The table below lists volume per atom and bulk modulus for 17 crystals of three elements, all calculated with PET-OMat-S in UPET.

| crystal | structure | volume per atom (Å³) | bulk modulus (GPa) |
|---|---|---|---|
| Ta2VC3 | Immm | 10.610 | 295 |
| CoNiCu2 | Imm2 | 11.283 | 171 |
| CrAlFe2 | Heusler | 11.331 | 193 |
| Mn3Fe3Ge2 | Pmmm | 11.570 | 196 |
| ZrTa3C4 | Pmmm | 11.616 | 287 |
| LiNbO3 | R-3 | 11.621 | 79 |
| MgMn3C | Pm-3m | 11.778 | 121 |
| TaNbN | P3m1 | 13.729 | 235 |
| Zr2Nb4C3 | P-3m1 | 15.177 | 179 |
| MgZn7Si4 | P-43m | 17.724 | 63 |
| InCu2Sb | P-6m2 | 19.123 | 81 |
| AlCu2Sn3 | Fmm2 | 19.768 | 62 |
| Al2GaIn | Pm | 20.197 | 50 |
| KMgP | P4/nmm | 25.401 | 29 |
| AuPdSn8 | C222 | 25.700 | 50 |
| In5As2P3 | R3m | 27.698 | 53 |
| Mg2SbBr | P-6m2 | 30.652 | 33 |

Mostly, the crystals with a higher bulk modulus show a smaller volume per atom. Not every crystal follows the trend. For TaNbN the bulk modulus is 235 GPa, higher than the 171 GPa of CoNiCu2, and still its volume per atom (13.729 Å³) is larger than that of CoNiCu2 (11.283 Å³). Mg2SbBr has the largest volume per atom here (30.652 Å³), and Ta2VC3 the smallest (10.610 Å³).